# Table of volume per atom and density for crystals of space group I4/mmm

Listed below are 14 crystals of space group I4/mmm with their volume per atom and density. The values were calculated in VASP at the PBEsol+D4 level. Unlike the other columns, the mean atomic mass followed directly from the chemical formula.

| crystal | volume per atom (Å³) | density (g/cm³) | mean atomic mass (u) |
|---|---|---|---|
| Ba2Os | 31.0 | 8.3 | 155 |
| HgTe | 26.4 | 10.3 | 164 |
| Sn | 25.9 | 7.6 | 119 |
| Sb | 25.6 | 7.9 | 122 |
| In | 24.8 | 7.7 | 115 |
| Mg3Te | 22.8 | 3.7 | 50 |
| Cd3Se | 22.3 | 7.7 | 104 |
| CuSn3 | 22.0 | 7.9 | 105 |
| Ga | 16.9 | 6.9 | 70 |
| Al2Cu | 15.4 | 4.2 | 39 |
| TiAl3 | 15.3 | 3.5 | 32 |
| WSi2 | 13.2 | 10.1 | 80 |
| MoSi2 | 13.1 | 6.4 | 51 |
| Cu | 10.9 | 9.6 | 64 |

Of the crystals in the table, HgTe had the highest density, at 10.3 g/cm³, and TiAl3 the lowest, at 3.5 g/cm³. The mean atomic mass tended to follow the density. Crystals whose density was higher generally showed a higher mean atomic mass. The tendency did not hold for Cu and Sn. Cu had a density of 9.6 g/cm³ and a mean atomic mass of 64 u, while Sn had 7.6 g/cm³ and 119 u, so the higher density came with the lower mean atomic mass. For Sn the volume per atom was 25.9 Å³, and for Cu it was 10.9 Å³. This difference made Sn the less dense of the two, even though its atoms were heavier. A further exception was found for WSi2 and Sb: WSi2 had the higher density (10.1 g/cm³ against 7.9 g/cm³), yet its mean atomic mass was lower than that of Sb (80 u against 122 u). The atoms of Sb were heavier than those of WSi2, yet Sb was the less dense crystal. The reason was its larger volume per atom, 25.6 Å³ compared with 13.2 Å³. For HgTe the density was 10.3 g/cm³ and the mean atomic mass 164 u. For WSi2 the density was almost the same, 10.1 g/cm³, while the mean atomic mass was clearly different, 80 u.